This memo covers 14 crystals of space group R-3m. Their Debye temperature and density come from PBE calculations run in VASP and are given in the table that follows.

| crystal | elastic Debye temperature (K) | density (g/cm³) |
|---|---|---|
| TlBiTe2 | 149.76 | 7.7 |
| GaP | 422.66 | 4.0 |
| NbAlC2 | 719.23 | 5.7 |
| GaInN2 | 402.63 | 7.7 |
| AgAu | 172.14 | 14.2 |
| Sc3GaN4 | 713.44 | 4.9 |
| Li4BrCl3 | 348.56 | 2.5 |
| MnO | 441.06 | 5.4 |
| InCuO2 | 334.95 | 6.1 |
| NiO | 534.52 | 6.7 |
| Ti2Al3 | 507.49 | 3.5 |
| Cs2Al2SO3 | 355.14 | 4.0 |
| GaAs | 314.91 | 5.0 |
| KYF4 | 361.66 | 3.4 |

Comparing the density column with the Debye temperature column, we find no clear pattern between the two. For the 3 crystals that contain aluminium, the mean Debye temperature comes to 527.29 K. For all others it comes to 381.48 K. Of the crystals listed, NbAlC2 has the highest Debye temperature (719.23 K) and TlBiTe2 has the lowest Debye temperature (149.76 K).